**Computed densities of states near the Fermi level of crystals of space group I4/mmm**

We calculate the densities of states near the Fermi level of 13 crystals of space group I4/mmm with PBE, using GPAW 26.7.0, and collect the results below. These calculations use structures previously relaxed with PBEsol. We take the mean atomic mass from the formula. It is not a calculation result.

| crystal | mean atomic mass (u) | DOS within 0.2 eV of the Fermi level (states/eV per atom) |
|---|---|---|
| YSc2N3 | 36.8 | 0.02 |
| YNi2B2C | 40.0 | 0.47 |
| CdFe4P4S | 49.2 | 0.68 |
| YFe2Si2 | 51.4 | 0.89 |
| HfTi2C3 | 51.7 | 0.14 |
| Co2NiCu | 60.0 | 1.12 |
| LaNi2Si2 | 62.5 | 0.76 |
| HfMo2CN2 | 68.4 | 0.58 |
| HfNi2Si2 | 70.4 | 0.52 |
| SrNi2As2 | 71.0 | 0.54 |
| HfV2Co2 | 79.6 | 0.78 |
| NbAs2 | 80.9 | 0.47 |
| Hf2TaC3 | 95.7 | 0.22 |

At 1.12 states/eV per atom, the density of states near the Fermi level of Co2NiCu is the highest in the set. YSc2N3 has the lowest, 0.02 states/eV per atom. These results do not tie the mean atomic mass to the density of states near the Fermi level in any consistent way. The 4 crystals that contain carbon have a mean density of states near the Fermi level of 0.35 states/eV per atom, the others 0.64 states/eV per atom.